### Calculated longitudinal speed of sound and density of states near the Fermi level of crystals that contain manganese

Calculations with LDA in VASP gave the longitudinal speed of sound and density of states near the Fermi level of 10 crystals that contain manganese. The table shows the results.

```
crystal            longitudinal speed of sound (km/s)  DOS within 0.2 eV of the Fermi level (states/eV per atom)
MnMo (CsCl type)                                6.299                                                        1.5
MnCo2Si (Heusler)                               7.271                                                        0.4
MnFe2 (CdI2 type)                               7.827                                                        1.6
MnNi2 (CdI2 type)                               6.827                                                        1.6
Ti2MnCr (Heusler)                               6.080                                                        1.6
MnCrAl2 (Heusler)                               7.093                                                        0.7
Mn3RhN (Pm-3m)                                  7.988                                                        1.2
MnCo2Ge (Heusler)                               6.460                                                        0.4
Mn2FeNi (P4/mmm)                                7.704                                                        1.4
MnFe (CsCl type)                                7.017                                                        1.2
```

- The longitudinal speed of sound and the density of states near the Fermi level appear unrelated in this table.
- The mean longitudinal speed of sound is 7.516 km/s for the 3 crystals that contain iron. It is 6.860 km/s for the remaining ones.
- In this table, the longitudinal speed of sound of Mn3RhN is the highest, at 7.988 km/s. That of Ti2MnCr is the lowest, at 6.080 km/s.
- The longitudinal speed of sound of MnCrAl2 (7.093 km/s) is close to that of MnFe (7.017 km/s). The density of states near the Fermi level is not. It is 0.7 states/eV per atom for MnCrAl2 and 1.2 states/eV per atom for MnFe.